Calculated shear modulus, linear thermal expansion coefficient at 300 K and Poisson's ratio of crystals of space group P4/nmm

For 18 crystals of space group P4/nmm, the shear modulus, linear thermal expansion coefficient at 300 K and Poisson's ratio were calculated with PBEsol, using VASP 6.6.1, and are given below.

```
crystal  shear modulus (GPa)  linear thermal expansion at 300 K (×10⁻⁶/K)  Poisson's ratio
ZrSiSe                 82.03                                         8.97           0.2195
KCdAs                  17.30                                        22.43           0.2559
TaMoN                 183.49                                         5.01           0.2647
BaICl                  13.26                                        26.54           0.3027
TaSiBi                 82.17                                         8.92           0.2360
KCdSb                  13.15                                        24.19           0.2749
HfSnSe                 55.89                                        10.95           0.2801
HfAu                   70.03                                         8.91           0.3078
YAgSb2                 38.16                                        14.49           0.2839
TaSiGe                115.57                                         7.48           0.2251
KCdBi                  10.73                                        26.43           0.2908
Cu2Sb                  43.10                                        17.52           0.3265
TaMo                  102.24                                         5.44           0.3177
CuW                    69.97                                         8.35           0.3602
ZrSiO                 120.93                                         9.45           0.2332
SrAgTeF                23.28                                        20.18           0.3101
ZrSiS                  95.68                                         7.77           0.2228
BaBrF                  19.24                                        22.28           0.3066
```

In most cases, a larger linear thermal expansion coefficient at 300 K went with a lower shear modulus. ZrSiO and CuW went against this. With a linear thermal expansion coefficient at 300 K of 9.45 ×10⁻⁶/K, ZrSiO exceeded CuW, at 8.35 ×10⁻⁶/K, yet the shear modulus of ZrSiO was 120.93 GPa and thus higher than the 69.97 GPa of CuW. No crystal in the table had a linear thermal expansion coefficient at 300 K above that of BaICl, which was 26.54 ×10⁻⁶/K, or below that of TaMoN, which was 5.01 ×10⁻⁶/K.